Below are formation energy and mean nearest-neighbour distance of 10 crystals that contain titanium. None of the values is measured. They were computed in VASP with PBEsol.

```
crystal,structure,formation energy (eV/atom),mean nearest-neighbour distance (Å)
HfTiZn2Cd2Pd2,Pmm2,-0.24,2.73
Ti2CuRu,P4/mmm,-0.39,2.63
Ti4Be3Ru,Im-3m,-0.26,2.57
Zr3TiSi4,Pm,-0.96,2.56
Ba4Zr2HfTiO12,I4/mmm,-3.40,2.20
TiTaNbC3,Pm,-0.78,2.18
HfTi2V2N5,R-3m,-1.63,2.09
Ti4C3,R-3m,-0.54,2.06
KNa2Ti2AgO6,C2,-2.22,2.05
TiWSi2O8,Pmm2,-2.56,1.80
```

HfTiZn2Cd2Pd2 has the highest formation energy in the table: -0.24 eV/atom. Ba4Zr2HfTiO12 has the lowest: -3.40 eV/atom. Sorting by formation energy roughly sorts by mean nearest-neighbour distance too. The crystals with a higher formation energy mostly show a larger mean nearest-neighbour distance. Compare Ti4C3 with Ba4Zr2HfTiO12. The formation energy of Ti4C3 is higher, at -0.54 eV/atom against -3.40 eV/atom. The mean nearest-neighbour distance of Ti4C3 is smaller, at 2.06 Å against 2.20 Å. This breaks the trend. Of the crystals listed, 3 contain oxygen. On average, their formation energy is -2.73 eV/atom. For the others it is -0.69 eV/atom.